**Crystals of space group P-4m2: densities of states near the Fermi level**

This table holds densities of states near the Fermi level for 10 crystals of space group P-4m2. The values come from r2SCAN+rVV10 calculations run in VASP. The geometries were taken from an earlier relaxation with PBE. The mean atomic mass needs no calculation, since the formula already fixes it.

```
crystal	mean atomic mass (u)	DOS within 0.2 eV of the Fermi level (states/eV per atom)
Cu2IN	67.0	0.667
RbTaCuN2	71.6	0.560
La2ZnNiSb4	111.1	0.317
HfTaO4	70.6	0.693
KAgPbN2	76.4	0.993
ZrNbO4	41.4	0.641
RbMnCuN2	46.4	0.334
Ge3Sn	84.1	0.039
RbVCuN2	45.6	0.261
GaIn3Pt2	134.1	0.384
```

In this table, the density of states near the Fermi level and the mean atomic mass are not related in any clear way. The density of states near the Fermi level ranges from 0.039 states/eV per atom for Ge3Sn up to 0.993 states/eV per atom for KAgPbN2.